**Minimum direct gaps across crystals that contain hafnium**

For 10 crystals that contain hafnium, the minimum direct gaps were calculated with LDA, using FLEUR MaX-R8.1. The results are collected in the table that follows. All structures entered the calculations already relaxed, the relaxation having been done with PBEsol. The mean atomic mass in the table is not a result of the calculations. It follows directly from the chemical formula.

```json
[
  {"crystal": "HfTiGe2O6", "structure": "P4/mmm", "minimum direct gap (eV)": 1.5, "mean atomic mass (u)": 46.8},
  {"crystal": "HfSn3O8", "structure": "Cmmm", "minimum direct gap (eV)": 1.8, "mean atomic mass (u)": 55.2},
  {"crystal": "HfTi3O8", "structure": "Cmmm", "minimum direct gap (eV)": 2.0, "mean atomic mass (u)": 37.5},
  {"crystal": "La2HfPbO6", "structure": "R-3", "minimum direct gap (eV)": 2.6, "mean atomic mass (u)": 76.0},
  {"crystal": "Zr2HfTiO8", "structure": "I-42m", "minimum direct gap (eV)": 3.5, "mean atomic mass (u)": 44.7},
  {"crystal": "ZrHf2TiO8", "structure": "I-42m", "minimum direct gap (eV)": 3.5, "mean atomic mass (u)": 52.0},
  {"crystal": "Rb2HfCl6", "structure": "Fm-3m", "minimum direct gap (eV)": 3.9, "mean atomic mass (u)": 62.5},
  {"crystal": "HfGe2SnO8", "structure": "Cmm2", "minimum direct gap (eV)": 1.7, "mean atomic mass (u)": 47.5},
  {"crystal": "Sr2ZrHfO6", "structure": "I4/m", "minimum direct gap (eV)": 3.8, "mean atomic mass (u)": 54.1},
  {"crystal": "HfNiSi", "structure": "half-Heusler", "minimum direct gap (eV)": 1.1, "mean atomic mass (u)": 88.4}
]
```

The spread in minimum direct gap is bounded by HfNiSi, at 1.1 eV, and Rb2HfCl6, at 3.9 eV. In this table, the minimum direct gap and the mean atomic mass show no clear relation to each other. The 3 crystals that contain zirconium have a mean minimum direct gap of 3.6 eV, the others one of 2.1 eV.